Below are Young's modulus, elastic constant C12 and mean nearest-neighbour distance for 11 crystals that contain sodium. These are calculated values, obtained with PET-MAD-S 1.6 in UPET.

```
crystal            Young's modulus (GPa)  C12 (GPa)  mean nearest-neighbour distance (Å)
NaCaLaI6 (P312)                     23.3      13.85                               3.1556
Na2Ag2TeSe (P4mm)                   38.5      13.31                               2.9115
NaAuTe (P6_3/mmc)                   30.9      62.11                               2.9413
NaSr2AsI2 (P-6m2)                   25.3      21.41                               3.1862
Na2HCl (R-3m)                       34.4      16.43                               2.6011
NaAgAs (P6_3/mmc)                   58.9      39.27                               2.8032
NaLi4F5 (R-3m)                     108.0      40.89                               2.0512
NaScW2O8 (I-4)                      80.3      73.95                               1.8792
NaZn3Al (P6/mmm)                    50.1      32.85                               2.6445
NaMgBi (P4/nmm)                     44.6       5.44                               3.0538
Na2WSe4 (spinel)                    30.9      13.85                               2.5151
```

NaSr2AsI2 and NaScW2O8 mark the two ends of the mean nearest-neighbour distance range. The value is 3.1862 Å for NaSr2AsI2 and 1.8792 Å for NaScW2O8. Where the mean nearest-neighbour distance is larger, the Young's modulus is mostly lower. An exception: NaMgBi has a larger mean nearest-neighbour distance than Na2WSe4 (3.0538 Å against 2.5151 Å), yet its Young's modulus of 44.6 GPa is higher than the 30.9 GPa of Na2WSe4.